Ionisation energy and electron affinity of films with (110) faces

Below are 9 films with (110) faces. Their ionisation energy and electron affinity were calculated using HSE06 as implemented in VASP 6.6.1. All structures were relaxed with LDA before these calculations.

\begin{tabular}{lrrrr}
\hline
crystal & crystal structure & film & ionisation energy (eV) & electron affinity (eV) \\
\hline
LuYN2(110) & P4/mmm & 7.1 Å & 3.734 & 2.51 \\
InCuTe2(110) & I-42d & 8.7 Å & 5.133 & 3.57 \\
ScInN2(110) & P4/mmm & 6.8 Å & 4.068 & 3.31 \\
CdO(110) & zinc blende & 7.1 Å & 6.573 & 4.83 \\
AlP(110) & zinc blende & 7.7 Å & 6.269 & 4.18 \\
ZnSe(110) & zinc blende & 5.9 Å & 6.224 & 3.42 \\
AlSb(110) & zinc blende & 19.5 Å & 5.265 & 4.02 \\
InSb(110) & zinc blende & 4.6 Å & 5.160 & 3.38 \\
GaSb(110) & zinc blende & 12.8 Å & 4.845 & 3.76 \\
\hline
\end{tabular}

In most cases a crystal with a larger electron affinity also has a higher ionisation energy. Compare GaSb(110) and ZnSe(110): 3.76 eV against 3.42 eV for the electron affinity, but 4.845 eV against 6.224 eV for the ionisation energy, so the ionisation energy of GaSb(110) is lower despite its larger electron affinity. The electron affinity ranges from 2.51 eV for LuYN2(110) to 4.83 eV for CdO(110).